### Values of volumes per atom in crystals that contain titanium

Here are 8 crystals that contain titanium with their volumes per atom. The values were calculated with PBE, using the unnamed plane-wave code. The mean atomic mass is not a result of the calculations. It follows directly from the formula.

| crystal | volume per atom (Å³) | mean atomic mass (u) |
|---|---|---|
| Ti3H2 (P6_3/mcm) | 11.0 | 29.12 |
| Ti5Si2S (I4/mcm) | 15.0 | 40.95 |
| Ti5WN6 (P-3m1) | 9.7 | 42.27 |
| Zr3Ti2C5 (I4/mmm) | 12.0 | 42.95 |
| TiSn3O8 (P-4m2) | 13.6 | 44.33 |
| Zr3TiC4 (Cmmm) | 12.4 | 46.20 |
| TiIn4 (I4/mmm) | 25.2 | 101.43 |
| Ti3W2 (R-3m) | 16.3 | 102.26 |

The volume per atom is largest for TiIn4 (25.2 Å³) and smallest for Ti5WN6 (9.7 Å³). As a rough guide, the crystals whose volume per atom is larger are mostly also the ones whose mean atomic mass is higher. Compare Ti5Si2S with Zr3Ti2C5: the volume per atom is 15.0 Å³ for Ti5Si2S and 12.0 Å³ for Zr3Ti2C5, so Ti5Si2S has the larger volume per atom. Even so, its mean atomic mass of 40.95 u is lower than the 42.95 u of Zr3Ti2C5.

As a rule, PBE gives slightly too large volumes, and the densities are correspondingly a bit too low.